Each row is one of 11 crystals of two elements, with its calculated density and minimum direct gap. The method was PBE+D3(BJ), and the program was the unnamed code.

```
crystal     structure  density (g/cm³)  minimum direct gap (eV)
PbI2        CdI2 type              6.1                     2.18
PbI2     2H-MoS2 type              6.2                     2.33
ZrSe2       CdI2 type              5.7                     0.95
MoTe2    2H-MoS2 type              8.0                     1.03
CdI2        CdI2 type              5.7                     2.57
MgH2       CdCl2 type              1.4                     3.64
MgI2        CdI2 type              4.6                     3.76
SnS          GeS type              5.3                     0.85
GeSe         GeS type              5.3                     0.93
WSe2     2H-MoS2 type              9.5                     1.57
PbS              Cmcm              7.8                     1.09
```

MgI2 has the largest minimum direct gap in the table, 3.76 eV. SnS has the smallest minimum direct gap, 0.85 eV. The minimum direct gap does not follow the density in any clear way. The 4 crystals that contain iodine have a mean minimum direct gap of 2.71 eV. The others average 1.44 eV.